Summary of minimum direct gap and density for crystals that contain oxygen

For 15 crystals that contain oxygen, the minimum direct gap and density were calculated with PBEsol, using VASP, and are summarised in the table.

| crystal | structure | minimum direct gap (eV) | density (g/cm³) |
|---|---|---|---|
| ThGeO4 | I4_1/a | 4.102 | 8.1 |
| Ta3NbO10 | Amm2 | 2.725 | 5.5 |
| TaNb2PO10 | P-4 | 2.856 | 5.2 |
| LiScHf2O6 | Pmm2 | 3.492 | 6.2 |
| Li4Ti2SiPbO10 | P-4m2 | 1.974 | 4.3 |
| BaSr2O3 | P-3m1 | 2.651 | 5.5 |
| ZrTiO4 | I4_1md | 2.511 | 4.9 |
| Zr2GeSnO8 | Amm2 | 1.631 | 6.3 |
| Li8SiGeO8 | Amm2 | 4.559 | 2.8 |
| TiSnPb2O6 | R3m | 2.657 | 8.7 |
| Ba2SrZr3O9 | Cmm2 | 3.411 | 6.0 |
| LiTaO3 | Pnma | 2.570 | 7.7 |
| Cs3AlO3 | P2_1/c | 2.533 | 4.9 |
| Sc2O3 | Pbcn | 3.623 | 4.1 |
| MgSc2In2CdO8 | Pm | 1.784 | 5.3 |

The density and the minimum direct gap do not appear to be related in any clear way here.